Table of distance to the site's neighbours and maximum gap near the Fermi level for point defects in crystals that contain gallium

The table lists distance to the site's neighbours and maximum gap near the Fermi level for 11 point defects in crystals that contain gallium, calculated with rSCAN in GPAW.

| crystal | crystal structure | defect | mean distance to neighbours (Å) | max. gap near the Fermi level (eV) |
|---|---|---|---|---|
| GaIn5SbP5 | P3m1 | 20% Se | 2.730 | 0.207 |
| CaGa2As2 | R-3m | Cd-doped, cell of 35 atoms | 2.628 | 0.299 |
| Al2GaBAs4 | Pm | Ge-doped, cell of 32 atoms | 2.546 | 0.335 |
| AlGa2InAs4 | Pm | 25% Se | 2.627 | 0.497 |
| GaInAsP | P3m1 | Se-doped, cell of 32 atoms | 2.656 | 0.523 |
| LiGaS2 | R3m | 12.5% Br | 2.709 | 0.790 |
| GaP | wurtzite | 25% Cd | 2.533 | 1.087 |
| Al2Ga4AsP5 | Cm | 25% Sn | 2.578 | 1.127 |
| AlGa2As3 | Pm | Te-doped, cell of 24 atoms | 2.693 | 1.140 |
| GaTe | – | Bi-doped, sheet, cell of 36 atoms | 2.679 | 1.288 |
| AlGa2AsP2 | P3m1 | In-doped, cell of 24 atoms | 2.534 | 1.768 |

Of all entries, In-doped AlGa2AsP2 reaches the largest maximum gap near the Fermi level (1.768 eV), while GaIn5SbP5 with 20% Se has the smallest (0.207 eV). Sorting by distance to the site's neighbours gives no recognizable pattern in maximum gap near the Fermi level.